Computed mean nearest-neighbour distance and surface energy of selected films with (110) faces that contain germanium

Listed here are 18 films with (110) faces that contain germanium together with their mean nearest-neighbour distance and surface energy, each obtained from a MACE-MPA-0 calculation in MACE.

\begin{tabular}{lrrrr}
\hline
crystal & crystal structure & film & mean nearest-neighbour distance (Å) & surface energy (J/m²) \\
\hline
Li2ZnGe(110) & F-43m & 8.6 Å & 2.597 & 0.7 \\
NbWGe4(110) & C2/m & 6.2 Å & 2.663 & 1.5 \\
SiGeO4(110) & I4\_1md & 4.3 Å & 1.752 & 0.9 \\
NiIrSiGe(110) & Pmm2 & 4.5 Å & 2.431 & 0.8 \\
GePb(110) & zinc blende & 6.8 Å & 2.777 & 0.4 \\
ZnGeP2(110) & I-42d & 3.8 Å & 2.317 & 0.6 \\
CdCoNiGe(110) & P4mm & 4.0 Å & 2.496 & 0.9 \\
TiNiGe(110) & half-Heusler & 5.9 Å & 2.367 & 1.8 \\
VSiGe(110) & F222 & 6.1 Å & 2.459 & 1.6 \\
TiVSi2Ge2(110) & F222 & 8.4 Å & 2.506 & 1.9 \\
TiNbGe4(110) & F222 & 4.3 Å & 2.619 & 1.4 \\
FeCo2Ge(110) & Heusler & 4.0 Å & 2.423 & 1.7 \\
ZnCo2Ge(110) & Heusler & 6.0 Å & 2.450 & 1.3 \\
CdGeAs2(110) & I-42d & 6.3 Å & 2.507 & 0.5 \\
ThGeO4(110) & I4\_1/amd & 12.8 Å & 1.876 & 1.0 \\
MoSiGe(110) & I4mm & 9.1 Å & 2.588 & 1.6 \\
MnNi2Ge(110) & Heusler & 4.0 Å & 2.481 & 1.3 \\
GePbSe2(110) & P4/mmm & 14.9 Å & 2.828 & 0.1 \\
\hline
\end{tabular}

Of all entries, GePbSe2(110) has the lowest surface energy at 0.1 J/m², and TiVSi2Ge2(110) the highest at 1.9 J/m². The surface energy does not follow the mean nearest-neighbour distance in any clear way here. Averaged over the 3 crystals that contain titanium, the surface energy is 1.7 J/m², compared with 1.0 J/m² for the rest. With mean nearest-neighbour distances of 2.431 Å and 2.423 Å, NiIrSiGe(110) and FeCo2Ge(110) are almost alike in this respect, yet their surface energies of 0.8 J/m² and 1.7 J/m² are clearly apart.